This table brings together the maximum atomic spin moments of 16 crystals that contain mercury. The numbers come from calculations with r2SCAN in VASP. All calculations start from structures relaxed earlier with PBE+U. The column with the mean atomic mass needs no calculation, since it follows from the chemical formula.

```
crystal     structure  mean atomic mass (u)  max. spin moment of an atom (μB)
VTl4HgO5         Cmcm                 104.5                              0.76
Ni2HgP2O8        Fddd                  39.1                              1.70
NiHgF4         P2_1/c                  55.9                              1.75
NiHg3F8          Cmcm                  67.7                              1.76
Ni2Hg2OF6       Fd-3m                  59.0                              1.76
YCr3HgO8       P6_3mc                  44.1                              2.48
RbCrHgF6         Imma                  50.2                              2.85
MnNiHg2F10     P2_1/c                  50.3                              2.88
Mn2HgO4          Fddd                  53.5                              3.73
Fe2Hg2OF6       Fd-3m                  58.4                              3.89
MgFe3Hg3O8       C2/m                  61.4                              4.03
FeHg3O3F3          P1                  76.3                              4.07
FeHgF5           C2/c                  50.2                              4.25
VMn3Hg2O8         P-1                  53.2                              4.42
MnHgSbO4       P4_322                  63.0                              4.46
MnCuHgF6        P-31c                  48.1                              4.51
```

The largest maximum atomic spin moment belongs to MnCuHgF6 and the smallest maximum atomic spin moment to VTl4HgO5, with 4.51 μB and 0.76 μB respectively. Sorting by mean atomic mass leaves the maximum atomic spin moment without a clear pattern.

Splitting the table helps here: crystals that contain nickel (5 of them) average 1.97 μB in maximum atomic spin moment, the remaining ones 3.59 μB. A nearly equal mean atomic mass, 59.0 u for Ni2Hg2OF6 and 58.4 u for Fe2Hg2OF6, does not mean a similar maximum atomic spin moment: here it is 1.76 μB against 3.89 μB. The calculations cover every crystal listed, but they don't show whether each one can be made, and some exist only on paper so far.